A table of calculated maximum atomic spin moments for crystals that contain oxygen

Using SIESTA 5.4.2 and vdW-DF-C09, we determined the maximum atomic spin moments of 13 crystals that contain oxygen. The table summarizes these results. The mean atomic mass was not a result of the calculations but followed from the chemical formula.

| crystal | structure | max. spin moment of an atom (μB) | mean atomic mass (u) |
|---|---|---|---|
| ScFeBi2O6 | R-3 | 3.9 | 61 |
| NbFeO4 | I-4m2 | 3.8 | 35 |
| NbMnO4 | I-4m2 | 3.4 | 35 |
| Sr3VO4 | Pm-3m | 2.7 | 47 |
| CaCo2O6 | P-31m | 1.1 | 28 |
| VBrClO | Imm2 | 1.1 | 46 |
| BaRuO3 | cubic perovskite | 0.9 | 57 |
| VMoO5 | Amm2 | 0.4 | 32 |
| Zn2CuO3 | Cm | 0.0 | 40 |
| BaCu3Ru4O12 | Im-3 | 0.0 | 46 |
| SrCu3Ru4O12 | Im-3 | 0.0 | 44 |
| CaCu3Ru4O12 | Im-3 | 0.0 | 41 |
| Zn5CuO6 | P3m1 | 0.0 | 41 |

Averaged over the 5 crystals that contain copper, the maximum atomic spin moment was 0.0 μB. The remaining crystals averaged 2.2 μB. Within this set of crystals, the mean atomic mass showed no clear dependence on the maximum atomic spin moment. The calculations did not show that all of the crystals can be prepared. Some of them exist only on paper.